Using CP2K 2026.2 with PBE, the density of states near the Fermi level, change in volume per atom and distance to the site's neighbours were calculated for 9 point defects in crystals that contain titanium, and the results are collected below.

| crystal | crystal structure | defect | DOS within 0.4 eV of the Fermi level (states/eV per atom) | change in volume (%) | mean distance to neighbours (Å) |
|---|---|---|---|---|---|
| Ti2Al5 | R-3m | 20% Si | 0.686 | −2.646 | 2.801 |
| HfTiSi2Ge2 | F222 | 16.7% W | 0.330 | −1.575 | 2.765 |
| Hf2TiC3 | P2/m | 25% Sc | 0.222 | 0.161 | 2.337 |
| Ti4AlSi3 | I4/mmm | 6.25% Ta | 0.624 | 0.354 | 2.774 |
| TiMn2 | P6_3/mmc | 12.5% Cr | 1.268 | 0.935 | 2.408 |
| Ti3InC | Pm-3m | 16.7% Ta | 0.790 | 0.978 | 2.166 |
| TiNbGe2 | Amm2 | 25% Ag | 0.678 | 1.734 | 2.930 |
| TiTaSi4 | P2_1/m | 12.5% Bi | 0.481 | 11.819 | 2.922 |
| Ti3NbC4 | R-3m | 25% P | 0.339 | 12.313 | 2.571 |

Of all entries, the distance to the site's neighbours is largest for TiNbGe2 with 25% Ag, at 2.930 Å, and smallest for Ti3InC with 16.7% Ta, at 2.166 Å. The change in volume per atom and the distance to the site's neighbours of these crystals do not appear to be related in any systematic way. Averaged over the 3 crystals that contain carbon, the distance to the site's neighbours is 2.358 Å. For the remaining crystals the mean is 2.767 Å.